Crystals that contain hafnium: densities of states near the Fermi level

The values in the table are computed ones: the densities of states near the Fermi level of 16 crystals that contain hafnium, from vdW-DF-C09 runs in SIESTA 5.4.2. The crystal structures were relaxed beforehand with PBEsol, a different method from the one used for these values. The mean atomic mass in the table is not a result of the calculations but follows directly from the formula.

| crystal | DOS within 0.2 eV of the Fermi level (states/eV per atom) | mean atomic mass (u) |
|---|---|---|
| KLaScHfO6 (F-43m) | 0.61 | 50 |
| KLaHfFeO6 (F-43m) | 0.33 | 51 |
| HfTi2CN2 (I4/mmm) | 0.36 | 52 |
| KLaHfNbO6 (F-43m) | 0.26 | 55 |
| HfTiSi4 (Amm2) | 0.23 | 56 |
| Zr4HfN5 (I4/m) | 0.31 | 61 |
| KLaHfBiO6 (F-43m) | 0.21 | 66 |
| HfNbC2 (P4/mmm) | 0.30 | 74 |
| ZrHfN2 (P-6m2) | 0.26 | 74 |
| ZrHfN2 (P4/nmm) | 0.30 | 74 |
| ZrHf2MoN4 (P3m1) | 0.39 | 75 |
| HfMoN2 (P-6m2) | 0.61 | 76 |
| Zr2Hf3CN4 (Immm) | 0.29 | 79 |
| HfTiN (Cmmm) | 0.45 | 80 |
| HfN (NiAs type) | 0.25 | 96 |
| HfNi2Sb (Heusler) | 0.35 | 104 |

With nearly equal mean atomic mass (50 u and 51 u), KLaScHfO6 and KLaHfFeO6 still end up with quite different values of the density of states near the Fermi level, 0.61 states/eV per atom and 0.33 states/eV per atom. In this table the mean atomic mass and the density of states near the Fermi level show no clear relation to each other.